**Point defects in crystals that contain germanium: computed gap between filled and empty levels and maximum atomic spin moment**

In the following table, 9 point defects in crystals that contain germanium are compared by their gap between filled and empty levels and maximum atomic spin moment, each value calculated with PBE in SIESTA. Prior to the calculations reported here, each structure was relaxed with r2SCAN.

```
crystal     crystal structure                                             defect  gap between filled and empty levels (eV)  max. spin moment of an atom (μB)
MgZnGe4O10               Amm2  Zn-on-Ge antisite (site 2 of 2), cell of 48 atoms                                      0.00                              0.36
SiGe3O8                    P2                         In-doped, cell of 24 atoms                                      0.00                              0.22
HfGe5N8                   I-4                         Al-doped, cell of 28 atoms                                      0.00                              0.09
Si3Ge3N8                   C2                         Sb-doped, cell of 28 atoms                                      0.00                              0.22
Mg2HfGeO6                  R3                         Bi-doped, cell of 40 atoms                                      0.16                              0.19
Si3GeO8                    C2                          B-doped, cell of 48 atoms                                      0.17                              0.31
Mg2SiGeN4                 I-4                       Si vacancy, cell of 39 atoms                                      0.38                              0.73
Ge2Se3S                    C2                                           4.17% As                                      0.57                              0.69
SiGeO4                     C2                   F interstitial, cell of 37 atoms                                      0.75                              0.52
```

In most cases, a crystal with a larger maximum atomic spin moment also has a larger gap between filled and empty levels. Against this trend, the Zn-on-Ge antisite in MgZnGe4O10 has a larger maximum atomic spin moment than Bi-doped Mg2HfGeO6 (0.36 μB and 0.19 μB), but a gap between filled and empty levels that is smaller, 0.00 eV as opposed to 0.16 eV. In the comparison of the Si vacancy in Mg2SiGeN4 with the F interstitial in SiGeO4, the tendency is broken once more. Here the Si vacancy in Mg2SiGeN4 has the larger maximum atomic spin moment of the two, at 0.73 μB against 0.52 μB, whereas its gap between filled and empty levels of 0.38 eV is smaller than the 0.75 eV of the F interstitial in SiGeO4.